# Defect formation energy, maximum shift of a host atom and outward shift of the neighbours of selenium vacancies

We calculate the defect formation energy, maximum shift of a host atom and outward shift of the neighbours of 7 selenium vacancies with r2SCAN+D3(BJ), running VASP 6.6.1, and collect the results in this table.

| crystal | crystal structure | defect | defect formation energy (eV) | max. shift of a host atom (Å) | mean outward shift of neighbours (Å) |
|---|---|---|---|---|---|
| TiMoSe2S2 | P-6m2 | Se vacancy, cell of 23 atoms | 3.3 | 0.04 | -0.04 |
| NbW3Se8 | Pmm2 | Se vacancy (site 4 of 4), cell of 23 atoms | 2.7 | 0.15 | -0.12 |
| PtSnSe2S2 | P2/m | Se vacancy, cell of 23 atoms | 2.2 | 0.24 | 0.07 |
| ZrSnSe4 | P2/m | Se vacancy (next to 1 Sn and 2 Zr), cell of 23 atoms | 1.5 | 0.40 | 0.37 |
| TaSnSe4 | P-3m1 | Se vacancy (next to 3 Ta), cell of 23 atoms | 2.4 | 0.49 | 0.43 |
| GeSnSe4 | P-3m1 | Se vacancy (next to 3 Sn), cell of 23 atoms | 1.6 | 0.52 | 0.01 |
| Sn2SeS3 | Cm | Se vacancy (site 2 of 2), cell of 23 atoms | 1.8 | 0.67 | 0.01 |

In most cases, a crystal whose maximum shift of a host atom is larger has a lower defect formation energy. The Se vacancy in Sn2SeS3 breaks the pattern relative to the Se vacancy in ZrSnSe4. Its maximum shift of a host atom is larger (0.67 Å against 0.40 Å), while its defect formation energy is higher (1.8 eV against 1.5 eV). At 0.67 Å, the maximum shift of a host atom of the Se vacancy in Sn2SeS3 is the largest in the table. The Se vacancy in TiMoSe2S2 sits at the other end with 0.04 Å. Defect energies here refer to neutral defects, with atoms exchanged with the pure elements.